Minimum direct gap, ionisation energy and electron affinity of films with (010) faces that contain germanium

The following table brings together 6 films with (010) faces that contain germanium, with minimum direct gap, ionisation energy and electron affinity for each, as calculated with HSEsol in the program VASP. The structures themselves were not optimized in this step but had already been relaxed with PBE.

| crystal | crystal structure | film | minimum direct gap (eV) | ionisation energy (eV) | electron affinity (eV) |
|---|---|---|---|---|---|
| GeSnSb2Te5(010) | Cm | 12.4 Å | 0.8 | 4.9 | 4.08 |
| SiGe(010) | Cm | 7.9 Å, H-capped | 1.8 | 5.1 | 3.27 |
| Ge3TeSeS(010) | Cm | 10.0 Å | 1.1 | 5.4 | 4.26 |
| SiGeSn(010) | Cm | 4.2 Å, H-capped | 2.7 | 5.5 | 2.90 |
| Li4SiGeS6(010) | Cm | 5.9 Å | 3.6 | 6.5 | 3.06 |
| SiGeO4(010) | Cmmm | 6.2 Å | 4.0 | 9.3 | 5.35 |

GeSnSb2Te5(010) has the lowest ionisation energy in the table (4.9 eV), and SiGeO4(010) the highest (9.3 eV). There is a general trend linking the two properties. Crystals whose ionisation energy is higher mostly have a minimum direct gap that is larger too. Not every crystal follows suit. Although Ge3TeSeS(010) exceeds SiGe(010) in ionisation energy, with 5.4 eV against 5.1 eV, its minimum direct gap of 1.1 eV is smaller than that of SiGe(010), which is 1.8 eV. A near tie in ionisation energy (5.4 eV for Ge3TeSeS(010), 5.5 eV for SiGeSn(010)) does not carry over to the minimum direct gap, which is 1.1 eV for Ge3TeSeS(010) and 2.7 eV for SiGeSn(010).